This table brings together 8 crystals of space group Pmmm that contain bromine and their volume per atom, lattice parameter b and band gap. The numbers come from LDA calculations run in VASP. The mean atomic mass is fixed by the formula, so it is not a calculated result like the rest.

| crystal | volume per atom (Å³) | mean atomic mass (u) | b (Å) | band gap (eV) |
|---|---|---|---|---|
| CsPbI2Br | 41.45 | 134.8 | 5.72 | 1.85 |
| RbPbI2Br | 40.79 | 125.3 | 5.68 | 1.77 |
| CsPbIBrCl | 39.77 | 116.5 | 5.81 | 1.01 |
| Cs4BrCl3 | 32.52 | 89.7 | 5.70 | 4.57 |
| Tl4BrCl3 | 26.09 | 125.5 | 5.29 | 1.31 |
| K4BrCl3 | 25.18 | 42.8 | 5.23 | 4.44 |
| Cu2SeBr2 | 25.06 | 73.2 | 3.82 | 0.00 |
| Na4BrCl3 | 20.30 | 34.8 | 5.16 | 3.34 |

On the whole, crystals with a larger volume per atom also have a larger lattice parameter b, though not every pair follows this. Not every crystal fits, though. CsPbI2Br has a larger volume per atom than CsPbIBrCl (41.45 Å³ against 39.77 Å³), yet a smaller lattice parameter b (5.72 Å against 5.81 Å).